The table below gives the maximum atomic spin moment and density of states near the Fermi level of 12 point defects in crystals that contain cobalt. I calculated all values with PBEsol in VASP.

```
crystal	crystal structure	defect	max. spin moment of an atom (μB)	DOS within 0.4 eV of the Fermi level (states/eV per atom)
CoNi3Pd4	R-3m	Ni-on-Co antisite, cell of 32 atoms	2.0	1.42
TaCo2	cubic Laves	Fe-doped, cell of 24 atoms	1.4	1.37
FeCo2Si	Heusler	Cu-doped, cell of 32 atoms	2.8	0.94
Fe2CoNi5	Pmmm	Cr-doped, cell of 32 atoms	2.8	0.91
Ti3Co3SiGe2	P-62m	11.1% Ru	0.3	0.77
Co2PBr	P-6m2	25% Fe	1.4	0.75
Al3CoAg2	P3m1	Co-on-Ag antisite (next to 6 Ag, 3 Al and 3 Co), cell of 24 atoms	1.1	0.65
HfCo2Sn	Heusler	Pd-doped, cell of 32 atoms	1.0	0.60
Sc5Co4Ni	P4/mmm	Fe-doped, cell of 40 atoms	0.5	0.59
TaAlCo2	Heusler	Cd-doped, cell of 32 atoms	0.9	0.56
Al4CoNiPt2	Amm2	Fe-doped, +1.5% biaxial strain in the (001) plane, cell of 32 atoms	0.8	0.48
Al4Co3Ir	P4/mmm	8.33% Mn	0.0	0.41
```

The Ni-on-Co antisite in CoNi3Pd4 has the highest density of states near the Fermi level in the table, at 1.42 states/eV per atom, while Al4Co3Ir with 8.33% Mn has the lowest, at 0.41 states/eV per atom. Crystals with a larger maximum atomic spin moment mostly have a higher density of states near the Fermi level as well. Pd-doped HfCo2Sn does not fit this tendency: its maximum atomic spin moment is larger than that of Ti3Co3SiGe2 with 11.1% Ru (1.0 μB against 0.3 μB), yet its density of states near the Fermi level is lower (0.60 states/eV per atom against 0.77 states/eV per atom).